### Crystals of two elements: band gaps

Here are 11 crystals of two elements. Their band gaps were calculated with mBJ in VASP. All structures had been relaxed with PBEsol before these runs. The mean atomic mass is not a computed result, it follows from the formula.

| crystal | band gap (eV) | mean atomic mass (u) |
|---|---|---|
| InSe (Pnnm) | 0.882 | 96.9 |
| Ta3N5 (Cmcm) | 2.147 | 76.6 |
| FeAs4 (C2/c) | 0.834 | 71.1 |
| VSe (Cmcm) | 0.994 | 65.0 |
| Ge3N4 (P31c) | 3.727 | 39.1 |
| Si5Ge (I-4m2) | 1.215 | 35.5 |
| AlP (zinc blende) | 2.411 | 29.0 |
| TiO2 (P4_2/mnm) | 2.733 | 26.6 |
| TiO2 (rutile) | 2.721 | 26.6 |
| AlN (rock salt) | 5.709 | 20.5 |
| SO3 (R-3c) | 2.869 | 20.0 |

At 5.709 eV, the band gap of AlN is the largest here. The band gap of FeAs4, 0.834 eV, is the smallest. Crystals with a higher mean atomic mass mostly have a smaller band gap. An exception: Ge3N4 has a higher mean atomic mass than TiO2 (rutile) (39.1 u, 26.6 u), and still its band gap is larger (3.727 eV, 2.721 eV). Ta3N5 and VSe also break the trend: Ta3N5 has the higher mean atomic mass (76.6 u against 65.0 u), yet its band gap is larger (2.147 eV against 0.994 eV). Averaged over the 3 crystals that contain nitrogen, the band gap is 3.861 eV, against 1.832 eV for the rest.